### Calculated ionisation energy and surface energy of films with (10-11) faces

Using r2SCAN in VASP, we calculated the ionisation energy and surface energy of 13 films with (10-11) faces, and the results are collected in the table below.

| crystal | crystal structure | film | ionisation energy (eV) | surface energy (J/m²) |
|---|---|---|---|---|
| Ca2SF2(10-11) | P-3m1 | 9.0 Å | 2.371 | 1.34 |
| La2O3(10-11) | P-3m1 | 8.9 Å | 2.373 | 1.21 |
| BaCd2P2(10-11) | P-3m1 | 6.9 Å | 3.688 | 0.42 |
| Rb2CO3(10-11) | P6_3/mcm | 4.1 Å | 3.709 | 0.14 |
| CaZn2Sb2(10-11) | P-3m1 | 10.2 Å | 4.113 | 0.35 |
| GeSb2Te2Se2(10-11) | R-3m | 10.6 Å | 4.600 | 0.11 |
| KSbO3(10-11) | R-3 | 18.2 Å | 5.023 | 0.75 |
| CaZn2P2(10-11) | P-3m1 | 12.3 Å | 5.028 | 1.06 |
| CaMg2Sb2(10-11) | P-3m1 | 14.2 Å | 5.136 | 0.83 |
| LuInO3(10-11) | R-3 | 9.2 Å | 5.265 | 1.95 |
| B(10-11) | R-3m | 4.0 Å | 5.268 | 2.38 |
| CdTiO3(10-11) | R-3 | 4.3 Å | 6.062 | 1.13 |
| BeF2(10-11) | P6_222 | 13.3 Å | 9.343 | 0.70 |

The ionisation energy and the surface energy show no clear relation to each other here. The 4 crystals that contain antimony have a mean surface energy of 0.51 J/m², against 1.15 J/m² for the rest.